The table below lists the minimum direct gap and effective hole mass of 8 sheets that contain tellurium, which I calculated with r2SCAN+rVV10 in the unnamed code.

| crystal | form | minimum direct gap (eV) | hole mass (mₑ) |
|---|---|---|---|
| GeBi2Te4 | 2 layers | 0.944 | 0.26 |
| MoTe2 | single layer | 1.173 | 0.63 |
| ScInTe3 | 2 layers | 0.950 | 0.24 |
| SnSb2Te2Se2 | single layer | 0.574 | 0.30 |
| BiSbTe3 | 2 layers | 0.736 | 0.46 |
| WTe2 | 2 layers | 1.131 | 0.39 |
| SnBiSbTe4 | single layer | 0.904 | 0.18 |
| Bi2Te3 | 2 layers | 0.878 | 3.17 |

- The effective hole masses show no clear dependence on the minimum direct gaps in this table.
- The minimum direct gap ranges from 0.574 eV for SnSb2Te2Se2 to 1.173 eV for MoTe2.
- I find a mean minimum direct gap of 0.738 eV for the 3 crystals that contain antimony, and 1.015 eV for the rest.